# Crystals of space group R-3: band gaps

I calculated the band gaps of 10 crystals of space group R-3 with LDA (VWN). The program used was FLEUR MaX-R8.1. The results are collected in the table. The atomic positions and cells were relaxed with r2SCAN beforehand. The calculations did not produce the mean atomic mass. It was worked out from the formula.

| crystal | band gap (eV) | mean atomic mass (u) |
|---|---|---|
| Si3Ge | 0.00 | 39.2 |
| ZrPdF6 | 0.00 | 39.0 |
| CuAu5Sn6 | 0.00 | 146.7 |
| AlInSe3 | 0.00 | 75.7 |
| V6Mo | 0.00 | 57.4 |
| NbGaBr6 | 0.65 | 80.3 |
| CdTiO3 | 2.89 | 41.7 |
| NbGaF6 | 3.43 | 34.6 |
| Al3InO6 | 3.76 | 29.2 |
| ScAl3O6 | 4.91 | 22.2 |

The band gap and the mean atomic mass seem to move in opposite directions. There may be exceptions to this. The trend does not hold for NbGaBr6 and Si3Ge. NbGaBr6 has a band gap of 0.65 eV, while Si3Ge has 0.00 eV. However, NbGaBr6 has a mean atomic mass of 80.3 u, which is higher than the 39.2 u of Si3Ge. The mean band gap differs between two groups. It is 3.85 eV for the 3 crystals that contain oxygen. It is 0.58 eV for the others.